## Crystals that contain indium: band gaps

The table lists the band gaps of 11 crystals that contain indium, calculated with HSE06@PBE in GPAW 26.7.0. The structures used here are those relaxed with PBEsol. The column of mean atomic mass is derived from the formula and is not a result of the calculations.

```
crystal	mean atomic mass (u)	band gap (eV)
Al2Ga9InN12 (Cm)	40	3.3
Sr2InPO6 (Fm-3m)	42	3.3
Al2InP3 (P3m1)	44	2.0
LuAl2InO6 (R3)	44	4.8
NaInCl4 (R-3m)	47	3.0
AlGa4InP6 (R3)	51	2.1
In2O3 (Ia-3)	56	2.6
Ga3InP4 (Pmm2)	56	2.1
Al2In4As3P3 (Pmm2)	69	1.4
In6S7 (P2_1/m)	70	0.6
Ga2InAs2P (Imm2)	73	1.1
```

In the table, LuAl2InO6 has the largest band gap, at 4.8 eV, and In6S7 has the smallest band gap, at 0.6 eV. A higher mean atomic mass generally goes with a smaller band gap. In2O3 and Al2InP3 run against this tendency. In2O3 has the higher mean atomic mass, 56 u against 44 u, but its band gap, 2.6 eV, is larger than the 2.0 eV of Al2InP3. Mean band gap: 3.6 eV for the 3 crystals that contain oxygen, 1.9 eV for the rest.